**Notes on films with (100) faces: ionisation energy and electron affinity**

The table below covers 7 films with (100) faces. Its columns give the ionisation energy and electron affinity. None of these values was measured. They come from PBE calculations in CP2K. The geometry of each crystal was relaxed earlier, using PBEsol.

| crystal | crystal structure | film | ionisation energy (eV) | electron affinity (eV) |
|---|---|---|---|---|
| WO3(100) | P4/ncc | 5.3 Å | 8.473 | 5.91 |
| YNbO4(100) | P2_1 | 15.3 Å | 6.943 | 4.35 |
| GaInTe5(100) | I-4 | 4.0 Å | 4.358 | 4.34 |
| GaIn2P3(100) | Imm2 | 8.1 Å | 5.328 | 3.99 |
| SiSn(100) | Pmma | 6.4 Å, H-capped | 3.870 | 3.85 |
| KLaTi2O6(100) | I-42m | 8.2 Å | 6.057 | 3.73 |
| AgBiTeO(100) | P4/nmm | 8.1 Å | 4.053 | 3.71 |

Compare the ionisation energy with the electron affinity. On the whole, a higher ionisation energy comes with a larger electron affinity. Take KLaTi2O6(100) and GaInTe5(100). The ionisation energy of KLaTi2O6(100) is higher, 6.057 eV against 4.358 eV. But its electron affinity is smaller, 3.73 eV against 4.34 eV. The 4 crystals that contain oxygen have a mean ionisation energy of 6.381 eV. For the others the mean is 4.519 eV.